Comparing crystals of two elements by density and volume per atom

Below you will find 15 crystals of two elements. Their density and volume per atom were calculated with PBE, and VASP was the program used. Only the mean atomic mass is not calculated here. It is simply derived from the formula of each crystal.

| crystal | structure | density (g/cm³) | volume per atom (Å³) | mean atomic mass (u) |
|---|---|---|---|---|
| Ta2Ga | P6_3/mmc | 14.008 | 17.1 | 143.87 |
| Fe5Ni3 | Cmmm | 8.210 | 11.5 | 56.91 |
| RuB2 | Fddd | 7.571 | 9.0 | 40.90 |
| Bi3Sb5 | Cm | 7.544 | 34.0 | 154.47 |
| Ta3Sb2 | R-3m | 12.153 | 21.5 | 157.27 |
| CaAu5 | F-43m | 14.016 | 20.2 | 170.82 |
| ZnF2 | Pbcn | 4.752 | 12.0 | 34.46 |
| TiIr | CsCl type | 13.138 | 15.2 | 120.04 |
| SiGe | NiAs type | 4.559 | 18.3 | 50.36 |
| Ni3Sb | Pmmn | 9.528 | 13.0 | 74.46 |
| Cr3P | I-42m | 6.770 | 11.5 | 46.74 |
| W3Mo | P4_2/mmc | 16.453 | 16.3 | 161.87 |
| TaRu3 | P6_3/mmc | 13.568 | 14.8 | 121.04 |
| HfO2 | C2/m | 7.952 | 14.7 | 70.16 |
| NiCu3 | R-3m | 8.895 | 11.6 | 62.33 |

Looking down the column, Bi3Sb5 has the largest volume per atom in the table (34.0 Å³), while RuB2 has the smallest (9.0 Å³). One trend stands out: when the volume per atom is larger, the mean atomic mass is in most cases higher too. Not every pair follows it. Compare SiGe and Ni3Sb: the volume per atom of SiGe is 18.3 Å³, that of Ni3Sb is 13.0 Å³, but for the mean atomic mass we find 50.36 u for SiGe and 74.46 u for Ni3Sb, so the mean atomic mass of SiGe is lower. Likewise, comparing ZnF2 and Fe5Ni3 shows that the tendency does not always hold. The volume per atom is larger for ZnF2 (12.0 Å³) than for Fe5Ni3 (11.5 Å³), but the mean atomic mass is lower for ZnF2 (34.46 u) than for Fe5Ni3 (56.91 u). The 3 crystals that contain antimony have a mean volume per atom of 22.8 Å³. For the others, the mean is 14.3 Å³.